Calculated minimum direct gaps of crystals that contain sulfur

For this exercise we take 15 crystals that contain sulfur and tabulate their minimum direct gaps, values that were calculated with LDA using GPAW 26.7.0 with local orbitals. The calculations were done on structures relaxed beforehand with a separate method, r2SCAN+rVV10. Unlike the other columns, the mean atomic mass needs no calculation of this kind, since it follows from the formula.

| crystal | minimum direct gap (eV) | mean atomic mass (u) |
|---|---|---|
| SnPS3 (R-3) | 1.585 | 49.2 |
| PdGeS3 (C2/m) | 1.269 | 55.0 |
| BePbS2 (P-6m2) | 1.142 | 70.1 |
| Mn2P2Se3S3 (R3) | 1.048 | 50.5 |
| Mo4Te4Se3S (Cm) | 0.970 | 96.9 |
| Ga2SeS (P-6m2) | 0.959 | 62.6 |
| Mo2Te3S (Cm) | 0.957 | 101.1 |
| Ge4Se3S (Pm) | 0.882 | 69.9 |
| Sn4Se3S (Pm) | 0.877 | 93.0 |
| Sc4GeTe6S (P-3m1) | 0.754 | 87.5 |
| Ge8Te3Se4S (Pm) | 0.653 | 82.0 |
| Pb4Te2SeS (Pm) | 0.601 | 149.4 |
| GeBi4Te6S (P-3m1) | 0.435 | 142.2 |
| GeAs4Te6S (P-3m1) | 0.434 | 97.5 |
| Ge4Te2SeS (Pm) | 0.314 | 82.1 |

There is a general tendency for the mean atomic mass to be lower in crystals whose minimum direct gap is larger, even if not every pair follows it. One exception is Mo2Te3S compared with Ge4Te2SeS. Its minimum direct gap of 0.957 eV exceeds the 0.314 eV of Ge4Te2SeS, while its mean atomic mass of 101.1 u is higher than the 82.1 u of Ge4Te2SeS. We find another departure from the pattern in Mo4Te4Se3S and Ge8Te3Se4S. With 0.970 eV, the minimum direct gap of Mo4Te4Se3S is larger than the 0.653 eV of Ge8Te3Se4S, and yet the mean atomic mass of Mo4Te4Se3S, 96.9 u, is higher than that of Ge8Te3Se4S, 82.0 u. Compare GeBi4Te6S and GeAs4Te6S. Their minimum direct gap is almost equal (0.435 eV and 0.434 eV), while the mean atomic mass is 142.2 u for the first and 97.5 u for the second. The minimum direct gap ranges from 0.314 eV for Ge4Te2SeS up to 1.585 eV for SnPS3. Among the crystals, 8 contain tellurium. Their mean minimum direct gap is 0.640 eV, against 1.109 eV for the others.